For 18 crystals that contain caesium, the formation energy and mean nearest-neighbour distance were calculated with PET-MAD-S 1.6 using UPET, and the results are given in the following table.

| crystal | structure | formation energy (eV/atom) | mean nearest-neighbour distance (Å) |
|---|---|---|---|
| CsAsF6 | R-3 | -2.69 | 1.916 |
| Cs2SiS4 | C2/m | -1.20 | 2.503 |
| Cs4Sn3PbI12 | I4/m | -1.24 | 3.306 |
| CsRbBa2I6 | Pmn2_1 | -2.12 | 3.520 |
| CsLaCdN2 | Cmc2_1 | -0.43 | 2.449 |
| CsRbPtI6 | F-43m | -1.11 | 2.998 |
| Cs2GaCuI6 | Fm-3m | -1.07 | 3.081 |
| Cs2NaCl3 | P-3m1 | -2.15 | 3.193 |
| CsCd4As3 | P4/mmm | -0.37 | 2.872 |
| CsAgClF | P4/mmm | -1.47 | 2.611 |
| Cs2LaYZn2Te6 | C2/m | -1.37 | 2.946 |
| CsK3Ag2BiSb | Pm | -0.46 | 3.198 |
| CsNaGeCl6 | F-43m | -1.49 | 2.517 |
| Cs2TeICl5 | I4mm | -1.47 | 2.876 |
| CsPbBr3 | Amm2 | -1.62 | 3.143 |
| CsRbLiInCl6 | F-43m | -1.95 | 2.754 |
| CsLiNb2Se6 | R32 | -0.85 | 2.658 |
| CsRbCl2 | P4/mmm | -2.24 | 3.473 |

Of the crystals in the table, CsCd4As3 had the highest formation energy, at -0.37 eV/atom, and CsAsF6 the lowest, at -2.69 eV/atom. Within this table, the mean nearest-neighbour distance showed no consistent dependence on the formation energy. The 6 crystals that contain chlorine had a mean formation energy of -1.79 eV/atom, compared with -1.21 eV/atom for the others.